For 14 barium-doped crystals, the substitution energy, distance to the site's neighbours, change in volume per atom and density of states near the Fermi level were calculated with PBEsol using the unnamed plane-wave code, and the results are collected in the table below.

| crystal | crystal structure | defect | substitution energy (eV) | mean distance to neighbours (Å) | change in volume (%) | DOS within 0.4 eV of the Fermi level (states/eV per atom) |
|---|---|---|---|---|---|---|
| YP | rock salt | Ba-doped, cell of 32 atoms | 2.9 | 2.9549 | 2.69 | 0.174 |
| AcN | wurtzite | Ba-doped, cell of 36 atoms | 1.7 | 2.6959 | -0.31 | 0.213 |
| ThWB4 | Cmmm | Ba-doped, cell of 24 atoms | 3.2 | 2.9388 | 1.88 | 0.237 |
| CsAgF3 | I4/mcm | Ba-doped, cell of 30 atoms | -3.8 | 2.9372 | -0.52 | 0.282 |
| K2Ag8Te3Se3 | Pmm2 | Ba-doped, cell of 32 atoms | -2.0 | 3.8771 | -0.12 | 0.288 |
| La3Ag4Sn4 | Immm | Ba-doped, cell of 33 atoms | 0.7 | 3.3779 | 1.25 | 0.332 |
| ThOs2B2 | Fddd | Ba-doped, cell of 30 atoms | 2.0 | 3.0550 | 0.96 | 0.336 |
| SrPt3P | P4/nmm | Ba-doped, cell of 30 atoms | 0.3 | 3.3086 | 1.10 | 0.378 |
| TiN | rock salt | Ba-doped, cell of 54 atoms | 8.8 | 2.3883 | 4.00 | 0.395 |
| LaBC | I4mm | Ba-doped, cell of 24 atoms | 2.0 | 3.0357 | 2.28 | 0.421 |
| CaAl2Ni3 | P6/mmm | Ba-doped, cell of 36 atoms | 1.1 | 3.2186 | 1.74 | 0.458 |
| La2Mg17 | R-3m | Ba-doped, cell of 38 atoms | 0.0 | 3.8187 | 1.66 | 0.477 |
| CsMn2P2 | I4/mmm | Ba-doped, cell of 25 atoms | -1.1 | 3.7333 | -3.76 | 0.696 |
| ThAu | Cmcm | Ba-doped, cell of 24 atoms | 0.7 | 3.2622 | 1.67 | 1.015 |

As a rule, though not in every case, the substitution energy is higher where the change in volume per atom is larger. Compare Ba-doped La2Mg17 with Ba-doped AcN: the former has the larger change in volume per atom, at 1.66 % against -0.31 %, but its substitution energy of 0.0 eV is lower than the 1.7 eV of Ba-doped AcN. The comparison of Ba-doped ThAu with Ba-doped ThOs2B2 also runs counter to the trend. With 1.67 %, Ba-doped ThAu has the larger change in volume per atom (the value for Ba-doped ThOs2B2 is 0.96 %), but its substitution energy of 0.7 eV is lower than the 2.0 eV obtained for Ba-doped ThOs2B2. Averaged over the 3 crystals that contain silver, the substitution energy is -1.7 eV. The remaining crystals average 2.0 eV.

Only neutral defects are considered, and atoms added or removed are exchanged with the pure elements.